## Mean nearest-neighbour distance, band gap and electronic permittivity of crystals that contain carbon

Unnamed-code calculations with r2SCAN gave the mean nearest-neighbour distance, band gap and electronic permittivity of the 12 crystals that contain carbon in the table.

\begin{tabular}{lrrr}
\hline
crystal & mean nearest-neighbour distance (Å) & band gap (eV) & electronic relative permittivity \\
\hline
CuBC4N4 (P-43m) & 1.273 & 3.46 & 3.121 \\
ZnCN2 (R-3m) & 1.462 & 2.53 & 4.488 \\
MgZn2C3N6 (C2/m) & 1.463 & 2.89 & 4.030 \\
CuCSN (P6\_3mc) & 1.469 & 2.17 & 4.587 \\
CuAg2Se2C3SN3 (Cm) & 1.548 & 2.16 & 3.815 \\
LiC (Immm) & 1.723 & 3.76 & 3.138 \\
SiC (wurtzite) & 1.883 & 2.65 & 6.586 \\
Si4GeC5 (I-4) & 1.893 & 1.81 & 6.755 \\
NaC (Immm) & 1.922 & 3.79 & 2.523 \\
HfSiC2 (R3m) & 1.966 & 1.58 & 10.528 \\
ZrSiC2 (R3m) & 1.973 & 1.28 & 12.357 \\
LaCS (C2/m) & 2.287 & 2.01 & 5.866 \\
\hline
\end{tabular}

Sorting by electronic permittivity roughly reverses the order by band gap, with smaller band gaps mostly among crystals of higher electronic permittivity. An exception: SiC has a higher electronic permittivity than CuAg2Se2C3SN3 (6.586 against 3.815), yet its band gap is larger (2.65 eV against 2.16 eV).

The electronic permittivity is highest for ZrSiC2 (12.357) and lowest for NaC (2.523). The 4 crystals that contain silicon have a mean electronic permittivity of 9.056, the others one of 3.946.